### The band gaps of crystals with the spinel structure

For 17 crystals with the spinel structure we tabulate the band gaps. These are computed results, obtained with HSE06@PBE using GPAW. We take the structures as relaxed with r2SCAN, a separate method from the one behind the tabulated values. We include the mean atomic mass for comparison, but it is derived from the formula rather than from the calculations.

```
crystal  mean atomic mass (u)  band gap (eV)
Y2CdSe4                  86.6            1.5
Mg2SiO4                  20.1            7.1
ZnRh2O4                  47.9            2.6
Na2WO4                   42.0            6.7
ZnIn2S4                  60.5            2.2
Y2CdS4                   59.8            2.1
MgRh2O4                  42.0            2.9
CdAl2O4                  32.9            4.4
Ga2CdS4                  54.3            2.3
CaY2Se4                  76.3            3.2
In2CdS4                  67.2            2.1
ZnAl2O4                  26.2            6.0
Ga2CdO4                  45.1            3.2
CdRh2O4                  54.6            2.5
In2CdO4                  58.0            2.4
Lu2CdS4                  84.4            2.2
Na2MoO4                  29.4            6.3
```

- As a general trend, a crystal with a higher mean atomic mass tends to have a smaller band gap.
- One case running against this is CaY2Se4, whose mean atomic mass (76.3 u) exceeds that of Ga2CdS4 (54.3 u) while its band gap (3.2 eV) is larger than that of Ga2CdS4 (2.3 eV).
- The largest band gap in the table belongs to Mg2SiO4, at 7.1 eV, and the smallest to Y2CdSe4, at 1.5 eV.